Fermi velocity and volume per atom across crystals of space group R-3m

Fermi velocity and volume per atom, calculated with optB88-vdW in CP2K, for 12 crystals of space group R-3m. Values are below. Mean atomic mass was taken from the chemical formula. No calculation involved.

| crystal | mean Fermi velocity (×10⁵ m/s) | volume per atom (Å³) | mean atomic mass (u) |
|---|---|---|---|
| ZrWN2 | 6.0 | 11.044 | 75.8 |
| ZrMoC2 | 4.9 | 11.560 | 52.8 |
| AlCu | 9.7 | 13.988 | 45.3 |
| ZnAl | 14.0 | 16.230 | 46.2 |
| ZrF | 2.4 | 16.565 | 55.1 |
| NaHgF2 | 4.1 | 16.729 | 65.4 |
| AlCd | 12.9 | 20.840 | 69.7 |
| ZrCl | 2.1 | 22.513 | 63.3 |
| ZrBr | 1.6 | 25.355 | 85.6 |
| SiSn | 4.4 | 28.191 | 73.4 |
| NaPb | 7.3 | 30.441 | 115.1 |
| HgPbTe2 | 6.2 | 33.093 | 165.7 |

No clear link between mean atomic mass and Fermi velocity in this table. Split the table. The 3 crystals that contain aluminium have a mean Fermi velocity of 12.2 ×10⁵ m/s. The remaining ones have 4.3 ×10⁵ m/s.